The table below lists the band gap, electron affinity and ionisation energy of 8 films that contain germanium, all calculated with HSE06@PBE in GPAW 26.7.0. For the geometry, the structures were taken as relaxed earlier with PBEsol.

```
crystal,crystal structure,film,band gap (eV),electron affinity (eV),ionisation energy (eV)
GeSe(11-20),R3m,9.8 Å,0.86,4.022,4.88
ZrGeO4(100),Cmmm,13.1 Å,2.86,6.188,9.05
SiGeO4(010),P2_1/c,6.5 Å,4.88,4.993,9.88
GeO2(100),P4_12_12,5.0 Å,5.43,4.355,9.79
Si3GeC2(110),C222_1,9.1 Å,0.95,3.986,4.94
Si3Ge(100),C2/m,"6.3 Å, H-capped",1.99,3.191,5.18
Si2GeN4(010),P2_1/m,4.5 Å,1.91,4.854,6.77
Ge4SnTe3Se2(010),Cm,6.2 Å,0.81,4.089,4.89
```

Among these crystals, SiGeO4(010) has the highest ionisation energy (9.88 eV). The lowest value, 4.88 eV, is found for GeSe(11-20). As a general pattern, the band gap tends to be larger where the ionisation energy is higher. Some crystals may not follow it. Looking closely, SiGeO4(010) and GeO2(100) do not fit the pattern. The ionisation energy is 9.88 eV for SiGeO4(010) and 9.79 eV for GeO2(100), while the band gap is 4.88 eV for SiGeO4(010) and 5.43 eV for GeO2(100), so the band gap of SiGeO4(010) is smaller. Here is another way to group the data. Taking only the 3 crystals that contain oxygen, the mean ionisation energy is 9.57 eV. All the others give 5.33 eV.